**Calculated density and maximum atomic spin moment of crystals that contain potassium**

Calculations with PBE, carried out in SIESTA, provide the density and maximum atomic spin moment of the 10 crystals that contain potassium listed below.

```
crystal    structure  density (g/cm³)  max. spin moment of an atom (μB)
KLaCrO4         I4mm            5.213                             1.897
KLaCrO4         Cmmm            5.182                             2.233
KMnSb         P4/nmm            4.114                             4.041
KNiF3         P4/mmm            3.794                             1.687
K2CoAgF6       Fm-3m            3.767                             2.804
KCoF3         P4/mmm            3.707                             2.667
K2ReCl2F4     P4/mmm            3.510                             2.609
Rb2KVF6        Fm-3m            3.483                             1.829
KCrS2           R-3m            3.120                             2.970
K2MoCl6        Fm-3m            2.679                             1.707
```

- The maximum atomic spin moment ranges from 1.687 μB for KNiF3 to 4.041 μB for KMnSb.
- No clear relation between density and maximum atomic spin moment is apparent in this table.
- KNiF3 and K2CoAgF6 have almost equal densities, 3.794 g/cm³ and 3.767 g/cm³. Their maximum atomic spin moments, however, are clearly different: 1.687 μB and 2.804 μB.